Lattice parameter a, elastic constant C44 and formation energy in a set of crystals of the CsCl type that contain palladium

Here we look at 6 crystals of the CsCl type that contain palladium. Their lattice parameter a, elastic constant C44 and formation energy were calculated with PET-OMAD-S in UPET and are given in the table.

| crystal | a (Å) | C44 (GPa) | formation energy (eV/atom) |
|---|---|---|---|
| BePd | 2.798 | 83 | -0.631 |
| CuPd | 2.961 | 105 | -0.106 |
| AlPd | 3.042 | 82 | -0.894 |
| MgPd | 3.144 | 63 | -0.699 |
| InPd | 3.248 | 57 | -0.528 |
| CaPd | 3.467 | 29 | -0.616 |

For these crystals, the elastic constant C44 and the formation energy seem to vary independently of each other. Of the crystals in the table, CuPd has the highest formation energy, at -0.106 eV/atom, and AlPd has the lowest formation energy, at -0.894 eV/atom.